I ran PBE calculations in ABINIT for 9 crystals that contain aluminium, and the table collects the resulting effective hole mass and mean nearest-neighbour distance.

```
crystal	structure	hole mass (mₑ)	mean nearest-neighbour distance (Å)
Al3Ga2InP6	P31m	0.3	2.3982
AlIn2N3	Cmc2_1	0.3	1.9997
AlGa2BP4	Pm	0.3	2.1883
AlGa2InP4	Cm	0.3	2.4062
Al5AgSe8	F-43m	0.7	2.5073
AlGaIn2O6	R3	1.7	1.9750
Y2AlGaO6	R-3	1.1	1.9810
Sr2AlSbO6	Fm-3m	1.0	2.1073
Al2O3	C2/m	4.5	1.8027
```

If I separate the 4 crystals that contain oxygen from the others, their mean effective hole mass comes to 2.1 mₑ, compared with 0.4 mₑ. I see a general tendency for the mean nearest-neighbour distance to be smaller when the effective hole mass is larger. It is a tendency, not a law. The tendency does not hold for Al5AgSe8 compared with AlIn2N3. Although the effective hole mass of Al5AgSe8 is larger (0.7 mₑ against 0.3 mₑ), its mean nearest-neighbour distance, 2.5073 Å, is larger than the 1.9997 Å of AlIn2N3.